The table below lists the minimum optical phonon frequency and bulk modulus of 14 crystals of three elements, all calculated with SevenNet-0 in SevenNet 0.13.0.

\begin{tabular}{lrr}
\hline
crystal & min. optical phonon at Γ (cm⁻¹) & bulk modulus (GPa) \\
\hline
ZrNb3N4 (P-6m2) & 100 & 305.4 \\
Hf3WC4 (R-3m) & 60 & 272.9 \\
TiNb3O8 (Cmmm) & 80 & 221.7 \\
CoPtSi (half-Heusler) & 180 & 203.1 \\
TiNbCo4 (F-43m) & 62 & 195.7 \\
AlCu2Mo (F-43m) & 106 & 169.3 \\
Ta2Si3Ge (Amm2) & 79 & 163.6 \\
GdPtBi (P4\_2/mmc) & 50 & 91.3 \\
InBP2 (P-4m2) & 133 & 77.5 \\
NbTeO (Cmmm) & -144 & 76.3 \\
Mg6ZnS7 (R-3m) & 48 & 72.6 \\
Mg10AlBi (C2) & 46 & 39.1 \\
GaIn6Sb7 (R3m) & 18 & 37.3 \\
Na5In3O4 (I4/mmm) & -90 & 32.1 \\
\hline
\end{tabular}

Among these crystals, the highest bulk modulus belongs to ZrNb3N4 (305.4 GPa) and the lowest bulk modulus to Na5In3O4 (32.1 GPa). On the whole, a higher bulk modulus goes with a higher minimum optical phonon frequency in this table. An exception to the tendency is found in Hf3WC4 and InBP2, where the bulk modulus is higher for Hf3WC4 (272.9 GPa versus 77.5 GPa) while the minimum optical phonon frequency of Hf3WC4 is lower (60 cm⁻¹ versus 133 cm⁻¹). InBP2 and NbTeO have nearly the same bulk modulus, 77.5 GPa and 76.3 GPa, but clearly different minimum optical phonon frequency, 133 cm⁻¹ and -144 cm⁻¹. By convention, imaginary phonon frequencies are listed in the table as negative values. Any such value shows that the structure is unstable in this form.